**Values of density, formation energy and mean nearest-neighbour distance in crystals that contain antimony**

The table lists the density, formation energy and mean nearest-neighbour distance of 12 crystals that contain antimony, calculated with LDA in CP2K. The column for mean atomic mass reflects only the formula of each crystal, not any calculated property. LDA usually gives volumes slightly smaller than measured, and therefore densities slightly too high.

| crystal | structure | density (g/cm³) | formation energy (eV/atom) | mean atomic mass (u) | mean nearest-neighbour distance (Å) |
|---|---|---|---|---|---|
| Bi3SbTe6 | Pm | 7.6 | -0.17 | 151.43 | 3.05 |
| In3TlBi2Sb2 | Cm | 7.0 | 0.01 | 151.29 | 2.83 |
| Bi2Sb2Te5S | Cm | 7.2 | -0.19 | 133.15 | 2.97 |
| In5Sb3As2 | Imm2 | 5.8 | -0.14 | 108.92 | 2.68 |
| In2SbAs | I-42d | 5.8 | -0.15 | 106.58 | 2.67 |
| Sn2Sb4Te5S3 | Pm | 6.1 | -0.19 | 104.19 | 2.82 |
| Sc3SbTe3Se3 | Pm | 5.5 | -1.12 | 87.63 | 2.71 |
| AlSb2As3 | I-4m2 | 5.0 | 0.12 | 82.54 | 2.58 |
| GeSnSb4Te2S6 | Cm | 5.4 | -0.28 | 80.42 | 2.68 |
| Al4GaSb5 | Imm2 | 4.6 | -0.19 | 78.65 | 2.63 |
| GeBiSbS4 | I-4m2 | 5.5 | -0.24 | 75.94 | 2.68 |
| BSb | P4/nmm | 6.3 | 0.93 | 66.28 | 2.18 |

Of all entries, the largest mean nearest-neighbour distance belongs to Bi3SbTe6 (3.05 Å) and the smallest mean nearest-neighbour distance to BSb (2.18 Å). Crystals with a higher mean atomic mass generally have a larger mean nearest-neighbour distance as well. AlSb2As3 has a higher mean atomic mass than GeBiSbS4 (82.54 u against 75.94 u), yet its mean nearest-neighbour distance is smaller, at 2.58 Å against 2.68 Å. In5Sb3As2 is a further exception when compared with Sn2Sb4Te5S3. Its mean atomic mass is higher, 108.92 u versus 104.19 u, but its mean nearest-neighbour distance is smaller, 2.68 Å versus 2.82 Å.